## Worked example: formation energy and density of crystals that contain tantalum

The formation energy and density of 16 crystals that contain tantalum appear in the table that follows. They come from calculations with r2SCAN, carried out in the unnamed plane-wave code. These calculations say nothing about whether each crystal can be made, and a number of them exist only on paper.

| crystal | formation energy (eV/atom) | density (g/cm³) |
|---|---|---|
| NaSr2Ta3O10 (P4/mmm) | -3.11 | 6.45 |
| TaNb3O10 (Pm) | -2.84 | 4.27 |
| Li2TaVO6 (R-3) | -2.65 | 5.78 |
| Ti2TaNbN4 (Cmmm) | -1.52 | 8.71 |
| TaNb3N4 (Pmm2) | -1.34 | 9.87 |
| TiTaNb2N4 (P4mm) | -1.31 | 9.36 |
| TaNbN2 (Pmma) | -1.28 | 11.80 |
| TaVN2 (P-6) | -1.28 | 10.32 |
| TaNbC2 (P4/mmm) | -0.72 | 11.07 |
| TaNb3C3 (R3m) | -0.67 | 9.45 |
| Ti2TaSi4Ge2 (C222) | -0.43 | 6.71 |
| Ta8NiPt3 (P422) | -0.42 | 16.97 |
| TaSiGe (I4mm) | -0.24 | 10.19 |
| TaWMo (P3m1) | -0.10 | 15.56 |
| Ta8Pd (I4/mmm) | -0.09 | 16.26 |
| TaNb5Co4Cu2 (I4/mmm) | 0.06 | 9.84 |

The highest density in the table belongs to Ta8NiPt3, at 16.97 g/cm³, and the lowest to TaNb3O10, at 4.27 g/cm³. Crystals with a higher density tend, on the whole, to have a higher formation energy as well. Compare TaNb3N4 with Ti2TaSi4Ge2. The density of TaNb3N4 is higher (9.87 g/cm³ against 6.71 g/cm³), while its formation energy is lower (-1.34 eV/atom against -0.43 eV/atom). A further case runs against the trend. For TaNbN2 the density is 11.80 g/cm³ and for TaNb5Co4Cu2 it is 9.84 g/cm³, so TaNbN2 has the higher density. Even so, the formation energy of TaNbN2, -1.28 eV/atom, is lower than the 0.06 eV/atom of TaNb5Co4Cu2. The 3 crystals that contain oxygen have a mean density of 5.50 g/cm³, while the others average 11.24 g/cm³.